The following table gives mean nearest-neighbour distance, effective electron mass and minimum direct gap for 10 crystals of space group Pmm2. The values were obtained from PBE calculations performed with VASP.

```
crystal	mean nearest-neighbour distance (Å)	electron mass (mₑ)	minimum direct gap (eV)
Zn3CdTeSe3	2.5481	0.07	0.7
ZrHf3S8	2.5314	0.50	0.8
Sr2ZrSnO6	2.2159	0.31	2.7
Sr2ZrPbO6	2.1873	0.29	1.2
ZrSn2Pb3O9	2.1537	0.38	1.8
SrZr2SnO6	2.1377	0.80	3.2
Zr2SeO3	2.1266	0.55	1.6
AuSn2SbO6	2.1107	0.54	1.0
MgCd2SnO4	2.0928	0.63	1.7
W3SeO12	1.7895	0.70	0.9
```

Among the crystals listed, Zn3CdTeSe3 has the largest mean nearest-neighbour distance (2.5481 Å) and W3SeO12 the smallest (1.7895 Å). Crystals with a larger mean nearest-neighbour distance tend to have a smaller effective electron mass. ZrHf3S8 and Sr2ZrPbO6 run against this tendency. The mean nearest-neighbour distance of ZrHf3S8 is larger (2.5314 Å against 2.1873 Å), yet its effective electron mass is larger (0.50 mₑ against 0.29 mₑ).